We calculated the density of states near the Fermi level and volume per atom of 14 crystals of two elements with LAK. The runs were done in VASP. The table shows the results.

```
crystal,DOS within 0.2 eV of the Fermi level (states/eV per atom),volume per atom (Å³)
ZrSe (NiAs type),0.39,20.72
TiRu (CsCl type),0.20,15.05
CuIr (R-3m),1.17,13.62
V3Ir (Pm-3n),0.45,13.80
TiSi (I-4m2),0.34,16.21
Cu3Ge (P6_3/mmc),0.27,13.05
CaAl2 (I4/mmm),0.37,21.86
PtSb (zinc blende),0.70,27.80
TiSi (Cmmm),0.53,14.72
Si3C (P3m1),0.08,15.08
MgAu (CsCl type),0.26,18.18
SiSn (R-3m),0.14,28.28
MgCd3 (R-3m),0.35,23.58
YGa3 (Cu3Au type),0.39,20.25
```

The volume per atom is largest for SiSn (28.28 Å³) and smallest for Cu3Ge (13.05 Å³). The volume per atom and the density of states near the Fermi level show no clear relation in this table. For CuIr, the volume per atom is 13.62 Å³ and the density of states near the Fermi level is 1.17 states/eV per atom. For V3Ir, they are 13.80 Å³ and 0.45 states/eV per atom. So the volume per atom matches closely, but the density of states near the Fermi level clearly differs.